Using VASP and PBE, I worked out the defect formation energy, density of states near the Fermi level and outward shift of the neighbours of 13 point defects in crystals that contain hafnium. The results are gathered in the table.

```
crystal    crystal structure                                                                      defect  defect formation energy (eV)  DOS within 0.4 eV of the Fermi level (states/eV per atom)  mean outward shift of neighbours (Å)
HfSi                    Pnma                                                Hf vacancy, cell of 31 atoms                         3.453                                                      0.367                                -0.079
HfVH4                   R-3m                                  H vacancy (10-fold site), cell of 23 atoms                         0.572                                                      0.499                                -0.022
HfTiCN                P4/mmm  C-on-N antisite, +0.5% biaxial strain in the (001) plane, cell of 32 atoms                         1.670                                                      0.264                                -0.015
HfPd2                 I4/mmm       Pd vacancy, +2.4% biaxial strain in the (001) plane, cell of 26 atoms                         2.085                                                      0.556                                -0.009
ZrHf                 WC type                                                Hf vacancy, cell of 35 atoms                         2.218                                                      1.051                                -0.008
ZrHfW4                 F-43m                                                Hf vacancy, cell of 23 atoms                         6.300                                                      0.753                                -0.003
HfWCN                   P3m1                                                 N vacancy, cell of 35 atoms                         3.453                                                      0.405                                 0.023
ZrHf3CN3                 R3m                                   N vacancy (site 1 of 3), cell of 31 atoms                         3.211                                                      0.288                                 0.040
HfTiN                 Pmn2_1                                                Hf vacancy, cell of 23 atoms                         3.452                                                      0.618                                 0.041
ZrHf2CN2                Imm2                                   N vacancy (site 2 of 2), cell of 29 atoms                         3.266                                                      0.267                                 0.061
Hf3N2                   R-3m                                  Hf vacancy (3-fold site), cell of 34 atoms                         1.390                                                      0.457                                 0.081
ZrHf5N6                P-3m1                                  Hf vacancy (site 1 of 3), cell of 35 atoms                         1.907                                                      0.274                                 0.083
Hf2Ti2CN3               R-3m                                  N vacancy (next to 6 Ti), cell of 31 atoms                         2.629                                                      0.348                                 0.104
```

The N vacancy in Hf2Ti2CN3 has the largest outward shift of the neighbours here (0.104 Å), while the Hf vacancy in HfSi sits at the other end with -0.079 Å. The outward shift of the neighbours tells me little about the density of states near the Fermi level here. The two do not seem to be related in any clear way. On average, the outward shift of the neighbours is 0.052 Å for the 8 crystals that contain nitrogen and -0.024 Å for the rest.